**Computed values of bulk modulus, lattice parameter a and density for crystals with the fcc structure**

The following table holds calculated bulk modulus, lattice parameter a and density for 6 crystals with the fcc structure. The calculations used PBE+SOC and were run in SIESTA 5.4.2.

| crystal | bulk modulus (GPa) | a (Å) | density (g/cm³) |
|---|---|---|---|
| Mn | 288.55 | 3.507 | 8.5 |
| Pd | 165.24 | 3.936 | 11.6 |
| Cu | 146.21 | 3.619 | 8.9 |
| Sc | 52.97 | 4.623 | 3.0 |
| Cd | 49.25 | 4.462 | 8.4 |
| Mg | 36.49 | 4.509 | 1.8 |

As a tendency, the lattice parameter a is smaller in those crystals whose bulk modulus is higher. The tendency does not hold for Pd and Cu. Although Pd has a higher bulk modulus (165.24 GPa, compared with 146.21 GPa), its lattice parameter a is larger: 3.936 Å against 3.619 Å. Of the crystals in the table, Sc has the largest lattice parameter a, 4.623 Å, and Mn the smallest lattice parameter a, 3.507 Å.